# Computed gap between filled and empty levels and outward shift of the neighbours of point defects in crystals that contain selenium

The following table gives the gap between filled and empty levels and outward shift of the neighbours for 13 point defects in crystals that contain selenium. These values come from PBE+D3(BJ) calculations carried out in VASP 6.6.1.

```
crystal      crystal structure                                                                                defect  gap between filled and empty levels (eV)  mean outward shift of neighbours (Å)
Ga3InSe3S                 P3m1                            S-on-Ga antisite (next to 1 Ga and 3 Se), cell of 32 atoms                                      0.07                                 0.187
Bi4Se3                    R-3m                                     Bi-on-Se antisite (6-fold site), cell of 28 atoms                                      0.00                                 0.060
Al2SeS                   P-6m2                                                    Se-on-S antisite, cell of 32 atoms                                      1.15                                 0.046
MoSeS                   P6_3mc          Se-on-S antisite, +1.5% biaxial strain in the (0001) plane, cell of 24 atoms                                      0.64                                 0.028
ZrHfSeS3                    Pm                                      Se-on-S antisite (site 3 of 3), cell of 24 atoms                                      0.53                                 0.028
W2Se3S                    P3m1                                    W vacancy (next to 3 S and 3 Se), cell of 23 atoms                                      0.00                                −0.016
Mo2TeSe3                  P3m1  Se vacancy (site 3 of 3), −1.5% biaxial strain in the (0001) plane, cell of 23 atoms                                      0.18                                −0.061
W3MoSe8                  P-6m2                                            Se vacancy (site 2 of 4), cell of 35 atoms                                      0.69                                −0.078
WSe2                  P6_3/mmc                                                          Se vacancy, cell of 23 atoms                                      0.53                                −0.079
Sb3AsTe3Se3                 Cm                                     As-on-Sb antisite (site 3 of 3), cell of 30 atoms                                      0.09                                −0.089
In4TeSeS2                 P3m1                                      S-on-Te antisite (site 1 of 2), cell of 48 atoms                                      0.18                                −0.113
InSe                       R3m                                            Se vacancy (site 2 of 2), cell of 27 atoms                                      0.59                                −0.328
BiSeI                     Pnma                                                          Bi vacancy, cell of 23 atoms                                      0.00                                −0.556
```

The largest outward shift of the neighbours in the set belongs to the S-on-Ga antisite in Ga3InSe3S, at 0.187 Å, while the Bi vacancy in BiSeI has the smallest outward shift of the neighbours, at −0.556 Å. Ordering the crystals by outward shift of the neighbours does not produce a recognizable trend in the gap between filled and empty levels. Separating the 6 crystals that contain sulfur from the rest gives a mean outward shift of the neighbours of 0.027 Å for this group and −0.162 Å for the remainder.